The density of states near the Fermi level, volume per atom and formation energy of 9 crystals of space group P4/mmm that contain oxygen are tabulated below. I obtained them from calculations with vdW-DF-C09, carried out in SIESTA 5.4.2.

| crystal | DOS within 0.2 eV of the Fermi level (states/eV per atom) | volume per atom (Å³) | formation energy (eV/atom) |
|---|---|---|---|
| Cd2SO | 0.01 | 16.555 | −0.8207 |
| Sr2NbPbO6 | 0.08 | 14.770 | −2.6169 |
| Ca2NbPbO6 | 0.09 | 14.405 | −2.4272 |
| BaNb2SnO6 | 0.30 | 13.414 | −2.7168 |
| Nb2SnPbO6 | 0.41 | 13.241 | −2.2386 |
| SrNb2SnO6 | 0.34 | 13.120 | −2.7025 |
| BaFeCO2 | 0.35 | 12.426 | −1.0663 |
| SrFeCO2 | 0.37 | 11.530 | −1.1154 |
| BaAl2SnO6 | 0.29 | 10.909 | −2.5761 |

- In general, a larger volume per atom goes with a lower density of states near the Fermi level in this set, with some exceptions.
- An example against the trend: Nb2SnPbO6 has a larger volume per atom than BaAl2SnO6, 13.241 Å³ compared with 10.909 Å³, and still a higher density of states near the Fermi level, 0.41 states/eV per atom compared with 0.29 states/eV per atom.
- I find the largest volume per atom for Cd2SO, 16.555 Å³, and the smallest volume per atom for BaAl2SnO6, 10.909 Å³.
- Averaged over the 3 crystals that contain barium, the volume per atom is 12.250 Å³, against 13.937 Å³ for the rest.